## Summary of density of states near the Fermi level, surface energy and mean nearest-neighbour distance for films with (0001) faces

Listed below are 7 films with (0001) faces together with their density of states near the Fermi level, surface energy and mean nearest-neighbour distance. These values were obtained from LDA calculations in GPAW.

| crystal | crystal structure | film | DOS within 0.2 eV of the Fermi level (states/eV per atom) | surface energy (J/m²) | mean nearest-neighbour distance (Å) |
|---|---|---|---|---|---|
| Mn3Ga(0001) | P6_3/mmc | 4.0 Å | 1.18 | 2.1 | 2.333 |
| TaSi2(0001) | P6_222 | 10.9 Å | 0.69 | 2.7 | 2.560 |
| Cu3Sn(0001) | P6_3/mmc | 8.4 Å | 0.28 | 1.2 | 2.568 |
| In3Ni2(0001) | P-3m1 | 15.7 Å | 0.34 | 1.4 | 2.589 |
| Hf(0001) | P6/mmm | 16.2 Å | 0.77 | 1.9 | 2.843 |
| Bi(0001) | R-3m | 7.7 Å | 0.13 | 0.3 | 3.039 |
| BaPb3(0001) | R-3m | 14.2 Å | 0.44 | 0.5 | 3.325 |

Of the crystals in the table, Mn3Ga(0001) has the highest density of states near the Fermi level, at 1.18 states/eV per atom, and Bi(0001) has the lowest, at 0.13 states/eV per atom. The data indicate that surface energy and density of states near the Fermi level tend to increase together. A higher surface energy is mostly accompanied by a higher density of states near the Fermi level. The tendency is not followed by TaSi2(0001) and Mn3Ga(0001). Here TaSi2(0001) has the higher surface energy, 2.7 J/m² compared with 2.1 J/m², while its density of states near the Fermi level of 0.69 states/eV per atom is lower than the value of 1.18 states/eV per atom for Mn3Ga(0001).